This table covers 10 point defects in crystals that contain oxygen. It shows the change in volume per atom and distance to the site's neighbours of each. The values were computed with PET-OMat-S, using UPET.

```
crystal    crystal structure                      defect  change in volume (%)  mean distance to neighbours (Å)
MgZn2O3                   Cm                      25% In                 6.898                           2.1715
BaSnO3      cubic perovskite                     8.33% S                 6.529                           2.4002
Ba6Ni5O15                R32  Pt-doped, cell of 26 atoms                 2.832                           2.0321
In2Si2O7                C2/m                     14.3% N                 1.337                           1.6818
TaVO5                   Pnma  Ti-doped, cell of 28 atoms                 0.888                           1.8111
ScBiSO2                P-6m2  Cl-doped, cell of 30 atoms                 0.752                           2.9983
CaCO3                   R-3c   N-doped, cell of 40 atoms                 0.616                           1.3077
LaAlO3                  Imma                    12.5% Ca                -0.545                           2.7172
LiNbO3                   R3c  Pt-doped, cell of 40 atoms                -0.719                           2.0126
CaWO4                 I4_1/a                      10% Mg                -1.936                           2.3828
```

The change in volume per atom and the distance to the site's neighbours seem unrelated in this set. The largest distance to the site's neighbours belongs to Cl-doped ScBiSO2, with 2.9983 Å. The smallest belongs to N-doped CaCO3, with 1.3077 Å.